Below are calculated volume per atom, density and band gap for 7 crystals that contain sodium. The calculations used RPBE and ran in GPAW 26.7.0. No calculation went into the mean atomic mass. The formula determines it.

| crystal | structure | volume per atom (Å³) | mean atomic mass (u) | density (g/cm³) | band gap (eV) |
|---|---|---|---|---|---|
| NaZn2CuH6 | Fm-3m | 9.748 | 22.33 | 3.8 | 0.0 |
| Na2PdH4 | I4/mmm | 14.175 | 22.35 | 2.6 | 2.4 |
| NaAgPdH4 | I-4m2 | 12.397 | 34.47 | 4.6 | 0.4 |
| NaSbF4 | R-3m | 15.728 | 36.79 | 3.9 | 3.7 |
| NaSrP | P-62m | 26.673 | 47.19 | 2.9 | 1.2 |
| NaAgO | half-Heusler | 16.321 | 48.95 | 5.0 | 0.0 |
| NaBiF4 | R-3m | 16.558 | 51.33 | 5.1 | 4.5 |

At the top for volume per atom stands NaSrP, with 26.673 Å³. At the bottom stands NaZn2CuH6, with 9.748 Å³. Crystals with a higher mean atomic mass mostly have a larger volume per atom as well. The rule is not strict, though.

The tendency does not hold for NaAgPdH4 and Na2PdH4. With 34.47 u against 22.35 u, NaAgPdH4 has the higher mean atomic mass, but with 12.397 Å³ against 14.175 Å³, its volume per atom is smaller. 3 crystals in the table contain hydrogen. Their mean volume per atom is 12.107 Å³. For the rest, it is 18.820 Å³.